The following 9 films with (11-20) faces were calculated with PBE. The program was VASP. The table shows their mean nearest-neighbour distance and band gap.

```
crystal,crystal structure,film,mean nearest-neighbour distance (Å),band gap (eV)
Cd3TeSe2(11-20),P3m1,9.0 Å,2.668,1.3
Al2GaSb2As(11-20),P3m1,8.6 Å,2.572,0.8
BeTe(11-20),wurtzite,16.0 Å,2.420,2.2
Al4AsP3(11-20),R3m,5.9 Å,2.367,0.4
MgZnSeS(11-20),P3m1,4.1 Å,2.334,3.1
CoNiAs2(11-20),P-3m1,9.0 Å,2.332,0.0
CoNi2Si6(11-20),P-3m1,7.6 Å,2.321,0.0
TaAlSiC(11-20),R3m,7.6 Å,2.141,0.0
GaInN2(11-20),R-3m,9.5 Å,2.043,0.0
```

Among these crystals, the mean nearest-neighbour distance of Cd3TeSe2(11-20) is largest, namely 2.668 Å. That of GaInN2(11-20) is smallest, namely 2.043 Å. On the whole, the mean nearest-neighbour distance is larger where the band gap is larger. This is a tendency, not a law. Compare MgZnSeS(11-20) and Al2GaSb2As(11-20). The band gap of MgZnSeS(11-20) is larger, at 3.1 eV against 0.8 eV. Yet its mean nearest-neighbour distance is smaller: 2.334 Å against 2.572 Å.